The table lists the maximum shift of a host atom, defect formation energy and gap between filled and empty levels of 7 point defects in crystals that contain titanium, calculated with rev-vdW-DF2 in VASP.

| crystal | crystal structure | defect | max. shift of a host atom (Å) | defect formation energy (eV) | gap between filled and empty levels (eV) |
|---|---|---|---|---|---|
| Hf3TiS8 | P2/m | S vacancy (site 2 of 3), cell of 23 atoms | 0.37 | 3.016 | 0.0 |
| TiMoTe3Se | P3m1 | Mo-on-Ti antisite, cell of 24 atoms | 0.03 | 1.613 | 0.0 |
| HfTiS4 | P-3m1 | Hf vacancy, cell of 23 atoms | 1.26 | 7.441 | 0.6 |
| TiSnSe2S2 | P3m1 | S-on-Sn antisite, cell of 24 atoms | 0.10 | 1.946 | 0.1 |
| ZrTiSeS3 | P3m1 | Cu interstitial, cell of 25 atoms | 0.17 | -0.077 | 0.0 |
| TiS2 | CdI2 type | N interstitial, +1% biaxial strain in the (0001) plane, cell of 28 atoms | 0.84 | 1.403 | 0.0 |
| TiSnSeS3 | P3m1 | S vacancy (site 2 of 6), cell of 35 atoms | 0.72 | 1.526 | 0.0 |

Of all entries, the Hf vacancy in HfTiS4 has the highest defect formation energy (7.441 eV) and the Cu interstitial in ZrTiSeS3 the lowest defect formation energy (-0.077 eV). Where the gap between filled and empty levels is larger, the defect formation energy is usually higher too.

The S-on-Sn antisite in TiSnSe2S2 and the S vacancy in Hf3TiS8 are an exception. With 0.1 eV against 0.0 eV, the S-on-Sn antisite in TiSnSe2S2 has the larger gap between filled and empty levels, yet its defect formation energy of 1.946 eV is lower than the 3.016 eV of the S vacancy in Hf3TiS8. Of the crystals, 4 contain selenium. Their mean defect formation energy is 1.252 eV, against 3.953 eV for the others. All defects are neutral. Their energies refer to atoms exchanged with the pure elements.